This table holds elastic constant C44, longitudinal speed of sound, elastic constant C13 and mean nearest-neighbour distance of 11 crystals of three elements, each computed with MACE-MPA-0 using MACE.

\begin{tabular}{lrrrrr}
\hline
crystal & structure & C44 (GPa) & longitudinal speed of sound (km/s) & C13 (GPa) & mean nearest-neighbour distance (Å) \\
\hline
YScSb & P4/nmm & 41 & 4.8 & 39.02 & 3.092 \\
In5SbAs4 & R3m & 16 & 3.7 & 30.09 & 2.696 \\
FeNi2Pt2 & R-3m & 52 & 4.7 & 157.73 & 2.558 \\
FeCoPt & P3m1 & 65 & 4.7 & 119.13 & 2.531 \\
AlCoCu & I4mm & 113 & 5.8 & 131.50 & 2.454 \\
CsMn2B2 & I4/mmm & 12 & 4.0 & 9.49 & 2.342 \\
ScGaN2 & P4/mmm & 120 & 7.9 & 131.08 & 2.211 \\
RuBiO3 & R3c & 48 & 4.3 & 92.68 & 2.142 \\
Ta3V3N4 & P4mm & 90 & 6.0 & 169.24 & 2.078 \\
Si5CN8 & R-3m & 138 & 11.7 & 106.52 & 1.808 \\
NiPO4 & P3\_121 & 23 & 4.1 & 15.47 & 1.596 \\
\hline
\end{tabular}

Where the longitudinal speed of sound is higher, the elastic constant C44 is higher in most cases. YScSb and FeNi2Pt2 run against this: YScSb has the higher longitudinal speed of sound (4.8 km/s against 4.7 km/s), yet its elastic constant C44 is lower, 41 GPa against 52 GPa. Averaged over the 3 crystals that contain nitrogen, the elastic constant C44 is 116 GPa, against 46 GPa for the remaining ones. Of all entries, Si5CN8 has the highest elastic constant C44 at 138 GPa, while CsMn2B2 has the lowest at 12 GPa.